Densities of states near the Fermi level of crystals that contain silicon

For 15 crystals that contain silicon, the table gives the densities of states near the Fermi level as calculated with r2SCAN in VASP. Before these calculations, the structures were relaxed with PBEsol. The mean atomic mass is not a calculated result. It follows from the formula.

\begin{tabular}{lrr}
\hline
crystal & DOS within 0.2 eV of the Fermi level (states/eV per atom) & mean atomic mass (u) \\
\hline
VSi2 (P6\_422) & 0.55 & 36 \\
Co2NiSi6 (I4/mmm) & 0.22 & 38 \\
NiSi (Pnma) & 0.23 & 43 \\
NiRuSi4 (P4/mmm) & 0.35 & 45 \\
ZrTiSi2 (Pmn2\_1) & 0.26 & 49 \\
NiPdSi2 (P2\_1) & 0.27 & 55 \\
TiTaSi4 (Amm2) & 0.39 & 57 \\
CdCoSi2As2 (R3m) & 0.52 & 63 \\
CoPt2Si6 (I4/mmm) & 0.14 & 69 \\
NbW2Si6 (Fmmm) & 0.25 & 70 \\
HfNiSiGe (P2\_1/m) & 0.41 & 84 \\
PdPtSi2 (Pmc2\_1) & 0.23 & 89 \\
Ta3Si2Ge4 (C2) & 0.36 & 99 \\
Pt2Si (P6\_3/mmc) & 0.39 & 139 \\
Pt2SiPb (Pmc2\_1) & 0.40 & 156 \\
\hline
\end{tabular}

In the table, VSi2 has the highest density of states near the Fermi level, at 0.55 states/eV per atom, and CoPt2Si6 has the lowest density of states near the Fermi level, at 0.14 states/eV per atom. No clear connection between the mean atomic mass and the density of states near the Fermi level can be seen here.